Calculations with PW91 in VASP gave the volume per atom and formation energy shown here. The set covers 10 crystals that contain yttrium. Mean atomic mass is a property of the formula, not an output of the calculations.

| crystal | structure | volume per atom (Å³) | formation energy (eV/atom) | mean atomic mass (u) |
|---|---|---|---|---|
| YAg2AuCl6 | Fm-3m | 29.16 | -0.793 | 71.4 |
| YZnAu | I4mm | 20.89 | -0.569 | 117.1 |
| Y2Zn2AuPt | P4mm | 20.17 | -0.684 | 116.8 |
| YZnPt | I4mm | 19.57 | -0.797 | 116.5 |
| YHSe | P-6m2 | 16.69 | -1.482 | 56.3 |
| YVO4 | I4_1/amd | 13.61 | -3.131 | 34.0 |
| LaYSc2O6 | P4/mmm | 13.22 | -3.301 | 41.4 |
| YAlGa2N4 | Pm | 12.98 | -0.886 | 38.9 |
| YTaO4 | P-4m2 | 11.66 | -3.153 | 55.6 |
| YScAl2N4 | C2 | 11.07 | -1.380 | 30.5 |

Top of the range in formation energy: YZnAu, -0.569 eV/atom. Bottom: LaYSc2O6, -3.301 eV/atom. A higher formation energy usually goes with a larger volume per atom in this table. Compare YScAl2N4 and LaYSc2O6. YScAl2N4 has the higher formation energy, -1.380 eV/atom against -3.301 eV/atom. Its volume per atom, 11.07 Å³, is still smaller than the 13.22 Å³ of LaYSc2O6. YAg2AuCl6 and YZnPt have nearly the same formation energy, -0.793 eV/atom and -0.797 eV/atom. Their volume per atom differs clearly: 29.16 Å³ against 19.57 Å³.